The table holds minimum direct gaps for 6 crystals of space group I4/mmm. The values come from SCAN calculations run in GPAW. The crystal structures were relaxed beforehand with PBEsol. The mean atomic mass is not a calculated result. It follows from the formula.

| crystal | minimum direct gap (eV) | mean atomic mass (u) |
|---|---|---|
| K2MgH2F2 | 5.3 | 20.36 |
| Zr2HfO6 | 4.2 | 50.77 |
| Mg3Br4F2 | 3.9 | 47.84 |
| Zr2TiO6 | 2.0 | 36.26 |
| HfSn2O6 | 1.6 | 56.88 |
| BaMn2As2 | 0.4 | 79.41 |

The largest minimum direct gap in the table belongs to K2MgH2F2 (5.3 eV), the smallest to BaMn2As2 (0.4 eV). Mean atomic mass and minimum direct gap tend to move in opposite directions in this table. Zr2HfO6 goes against this: its mean atomic mass is higher than that of Zr2TiO6 (50.77 u against 36.26 u), yet its minimum direct gap is larger (4.2 eV against 2.0 eV).